**A look at effective hole masses across crystals that contain magnesium**

Below you'll find the effective hole masses of 7 crystals that contain magnesium. Everything was calculated in VASP at the PBE level. The mean atomic mass is fixed by the formula alone and isn't an output of the calculations.

```
crystal       structure  mean atomic mass (u)  hole mass (mₑ)
MgZnF4           I4_1/a                 27.61            4.09
MgCu2O4          I4_1/a                 30.77            2.84
Mg2HfGeO6            Cc                 39.57            7.17
Mg2Zn2TeSeS2         P1                 56.26            0.44
MgZnSe2           P-4m2                 61.91            0.36
Mg3Zn5Te8            Cm                 88.79            0.30
Mg2ZnCdTe4           Pm                 92.10            0.31
```

Effective hole mass and mean atomic mass mostly pull in opposite directions in this table. It doesn't hold for Mg2HfGeO6 compared with MgZnF4. Its effective hole mass is larger (7.17 mₑ against 4.09 mₑ), yet its mean atomic mass, at 39.57 u, is higher than that of MgZnF4, at 27.61 u. Take the 3 crystals that contain tellurium: mean effective hole mass 0.35 mₑ. The others: mean effective hole mass 3.61 mₑ. Of all the crystals listed, Mg2HfGeO6 comes out with the largest effective hole mass, 7.17 mₑ, while Mg3Zn5Te8 has the smallest, 0.30 mₑ. One caveat: whether all of these crystals can be made is not something this kind of calculation shows, and some exist only on paper.